## Table of elastic constant C13 and Poisson's ratio for crystals that contain cadmium

The following table gives calculated values of elastic constant C13 and Poisson's ratio for 8 crystals that contain cadmium. All calculations used PET-OMat-S and were run in UPET.

| crystal | structure | C13 (GPa) | Poisson's ratio |
|---|---|---|---|
| Al9CdCoMo | P-6m2 | 60.63 | 0.370 |
| SrCdSn2P4 | I-4 | 39.90 | 0.384 |
| Cd5TeSe2S2 | I-4m2 | 38.79 | 0.344 |
| CdS | P6_3mc | 36.45 | 0.349 |
| CdCu2PbTe4 | I-42m | 36.41 | 0.356 |
| LiCdAgSiSe4 | I-4 | 30.38 | 0.317 |
| Cd2Hg2Te3Se | P3m1 | 22.18 | 0.335 |
| MgCdAsCl | P3m1 | 16.26 | 0.347 |

- In general, the higher the Poisson's ratio, the higher the elastic constant C13, although the trend is not strict.
- The trend does not hold for every pair. CdCu2PbTe4 has the higher Poisson's ratio (0.356 against 0.344), yet its elastic constant C13 is lower than that of Cd5TeSe2S2 (36.41 GPa against 38.79 GPa).
- The tendency fails for MgCdAsCl and LiCdAgSiSe4 too. Although the Poisson's ratio of MgCdAsCl, 0.347, is higher than that of LiCdAgSiSe4, 0.317, the elastic constant C13 of MgCdAsCl, 16.26 GPa, is lower than that of LiCdAgSiSe4, 30.38 GPa.
- Reading down the elastic constant C13 column, the highest value is that of Al9CdCoMo, 60.63 GPa, and the lowest value is that of MgCdAsCl, 16.26 GPa.